## Results for crystals that contain bismuth: formation energy and band gap

Here we turn to 13 crystals that contain bismuth. Their formation energy and band gap, as listed in the table, come from calculations with rVV10 performed in Quantum ESPRESSO.

| crystal | structure | formation energy (eV/atom) | band gap (eV) |
|---|---|---|---|
| GeBi2Sb2Te7 | P3m1 | −0.16 | 0.23 |
| InBiTeS2 | Pm | −0.41 | 0.44 |
| GeBi3SbTe7 | P3m1 | −0.19 | 0.32 |
| In2Bi2Te5S | Pm | −0.26 | 0.00 |
| Ga2GeBi2Te7 | P-3m1 | −0.15 | 0.00 |
| GeBi2Sb2Te7 | P-3m1 | −0.16 | 0.27 |
| In2GeBi2Te7 | P-3m1 | −0.20 | 0.00 |
| SnBiSbS4 | R3m | −0.48 | 0.44 |
| GeSnBi4S8 | C2/m | −0.47 | 0.54 |
| GeBi2Se4 | R3m | −0.32 | 0.25 |
| Bi3As | Cm | 0.07 | 0.00 |
| In2Bi2Te3S3 | Pm | −0.36 | 0.28 |
| GeBi2Sb2S7 | P3m1 | −0.42 | 0.49 |

A higher formation energy generally goes along with a smaller band gap in this table. A comparison of GeBi2Sb2Te7 (P-3m1) with In2Bi2Te5S runs the other way. With −0.16 eV/atom against −0.26 eV/atom, the formation energy of GeBi2Sb2Te7 (P-3m1) is higher, while its band gap, 0.27 eV against 0.00 eV, is larger.

A further exception is provided by GeBi3SbTe7 and GeBi2Se4. Although GeBi3SbTe7 has the higher formation energy (−0.19 eV/atom against −0.32 eV/atom), its band gap is larger than that of GeBi2Se4 (0.32 eV against 0.25 eV). Averaged over the 6 crystals that contain sulfur, the band gap is 0.36 eV, whereas the others average 0.15 eV.